For 9 crystals of three elements, I ran revPBE calculations in SIESTA 5.4.2 and collected the minimum direct gap and effective electron mass in the table below. The crystal structures were relaxed with PBE beforehand, and these calculations use those geometries. The calculations do not produce the mean atomic mass. It is taken from the formula.

```json
[
  {"crystal": "YAlO3", "structure": "I4/mcm", "mean atomic mass (u)": 33, "minimum direct gap (eV)": 3.8, "electron mass (mₑ)": 0.7},
  {"crystal": "Zn2Al2O5", "structure": "P6_3/mmc", "mean atomic mass (u)": 29, "minimum direct gap (eV)": 2.2, "electron mass (mₑ)": 0.3},
  {"crystal": "Zn2Ga2O5", "structure": "P6_3/mmc", "mean atomic mass (u)": 39, "minimum direct gap (eV)": 1.2, "electron mass (mₑ)": 0.2},
  {"crystal": "Si7GeC8", "structure": "P3m1", "mean atomic mass (u)": 23, "minimum direct gap (eV)": 3.3, "electron mass (mₑ)": 0.3},
  {"crystal": "Si7SnC8", "structure": "P3m1", "mean atomic mass (u)": 26, "minimum direct gap (eV)": 2.6, "electron mass (mₑ)": 0.4},
  {"crystal": "YNbO4", "structure": "Imm2", "mean atomic mass (u)": 41, "minimum direct gap (eV)": 3.9, "electron mass (mₑ)": 1.2},
  {"crystal": "Pb5Te4S", "structure": "I4/mmm", "mean atomic mass (u)": 158, "minimum direct gap (eV)": 0.6, "electron mass (mₑ)": 0.2},
  {"crystal": "Si2CO6", "structure": "C222", "mean atomic mass (u)": 18, "minimum direct gap (eV)": 6.2, "electron mass (mₑ)": 0.6},
  {"crystal": "ZrHfO4", "structure": "P2_1", "mean atomic mass (u)": 56, "minimum direct gap (eV)": 3.8, "electron mass (mₑ)": 1.5}
]
```

- There is a tendency for the effective electron mass to be larger where the minimum direct gap is larger.
- Compare Si2CO6 with ZrHfO4: at 6.2 eV against 3.8 eV, the minimum direct gap of Si2CO6 is larger, while its effective electron mass of 0.6 mₑ is smaller than the 1.5 mₑ of ZrHfO4.
- Of all entries, Si2CO6 has the largest minimum direct gap (6.2 eV), while the minimum direct gap of Pb5Te4S is smallest (0.6 eV).